### Lattice parameter a and density of crystals with the fluorite structure, a worked exercise

Consider the following 8 crystals with the fluorite structure. Their lattice parameter a and density were calculated using VASP at the r2SCAN level, and the results are given in the table. The mean atomic mass is not a result of the calculations. It follows directly from the chemical formula.

| crystal | a (Å) | mean atomic mass (u) | density (g/cm³) |
|---|---|---|---|
| NbH2 | 4.55 | 32 | 6.71 |
| HfO2 | 5.03 | 70 | 10.97 |
| CaO2 | 5.49 | 24 | 2.89 |
| WSi2 | 5.86 | 80 | 7.93 |
| SrH2 | 5.86 | 30 | 2.96 |
| ZrSe2 | 6.58 | 83 | 5.80 |
| TiBr2 | 6.69 | 69 | 4.61 |
| PtPb2 | 6.76 | 203 | 13.09 |

As a general tendency, where the mean atomic mass is higher, the density is higher too. Compare ZrSe2 with HfO2: ZrSe2 has the higher mean atomic mass, 83 u as against 70 u, and yet its density (5.80 g/cm³) is lower than that of HfO2 (10.97 g/cm³).

The atoms of ZrSe2 take up more room than those of HfO2, at 23.79 Å³ against 10.62 Å³. Because density is the mean atomic mass divided by the volume per atom, that is the whole reason ZrSe2 is the less dense, even though its atoms are heavier. With mean atomic masses of 70 u and 69 u, HfO2 and TiBr2 are close in mean atomic mass. Their densities, however, are 10.97 g/cm³ and 4.61 g/cm³ respectively.